Crystals of space group P4/mbm that contain tin: formation energy and density of states near the Fermi level

Here you find calculated formation energy and density of states near the Fermi level for 7 crystals of space group P4/mbm that contain tin. The method is PBE, and the program is CP2K. The mean atomic mass is taken from the formula. It is not a result of the calculations.

```
crystal	mean atomic mass (u)	formation energy (eV/atom)	DOS within 0.2 eV of the Fermi level (states/eV per atom)
Sc2Au2Sn	121	-0.77	0.431
Hf2Ni2Sn	119	-0.59	0.427
Sc2Al2Sn	53	-0.41	0.448
Sc2Ag2Sn	85	-0.34	0.536
Li2Sc2Sn	45	-0.15	1.218
Mg2Ni2Sn	57	-0.11	0.592
Ga2Ni2Sn	75	-0.10	0.441
```

Hf2Ni2Sn has the lowest density of states near the Fermi level of all entries. Li2Sc2Sn has the highest density of states near the Fermi level. Crystals with a higher mean atomic mass tend to have a lower density of states near the Fermi level. The trend is not strict. For Sc2Au2Sn the mean atomic mass is 121 u, for Hf2Ni2Sn it is 119 u. So Sc2Au2Sn has the higher mean atomic mass. But the density of states near the Fermi level of Sc2Au2Sn (0.431 states/eV per atom) is higher than that of Hf2Ni2Sn (0.427 states/eV per atom).